Table: shear modulus, elastic constant C44 and elastic constant C12 of crystals that contain germanium

Runs in Quantum ESPRESSO 7.5 with rev-vdW-DF2 gave the shear modulus, elastic constant C44 and elastic constant C12 of the 6 crystals that contain germanium listed in the table.

| crystal | structure | shear modulus (GPa) | C44 (GPa) | C12 (GPa) |
|---|---|---|---|---|
| InGeTe3 | P-31m | 14.2 | 8.9 | 23.08 |
| GeH | P-3m1 | 16.6 | 8.4 | 23.01 |
| La2GeBr2 | R-3m | 14.4 | 9.6 | 18.95 |
| GeBiTe3 | P-31m | 12.7 | 10.9 | 17.98 |
| La2GeI2 | R-3m | 14.0 | 9.9 | 16.29 |
| HgGeSe | P3m1 | 6.6 | 9.5 | 10.14 |

In most cases, a crystal with a higher elastic constant C12 also showed a higher shear modulus. InGeTe3 and GeH were one exception. Although InGeTe3 had the higher elastic constant C12 (23.08 GPa, against 23.01 GPa for GeH), its shear modulus of 14.2 GPa was lower than the 16.6 GPa of GeH.